For 6 crystals with the half-Heusler structure, the table gives the density, band gap, lattice parameter a and refractive index as calculated with r2SCAN in the unnamed code.

```
crystal	density (g/cm³)	band gap (eV)	a (Å)	long-wavelength refractive index
ZrPtSn	10.370	1.12	6.378	3.9
HfPtSn	12.801	1.05	6.345	3.8
HfRhSb	10.887	1.24	6.265	3.8
VCoSi	5.881	0.81	5.381	4.9
TaIrGe	13.821	1.17	5.984	4.1
TiPtSn	10.137	0.98	6.188	4.3
```

Of all crystals listed, HfRhSb shows the largest band gap, at 1.24 eV, while VCoSi shows the smallest, at 0.81 eV. In most cases, the crystal with the larger band gap also has the higher density. The tendency does not hold for ZrPtSn and HfPtSn. With a band gap of 1.12 eV, ZrPtSn exceeds HfPtSn (1.05 eV) in this respect, but its density of 10.370 g/cm³ is lower than that of HfPtSn, which is 12.801 g/cm³. Moving one element down its group gives the series TiPtSn 0.98 eV, ZrPtSn 1.12 eV, HfPtSn 1.05 eV, but the band gap does not change in one direction.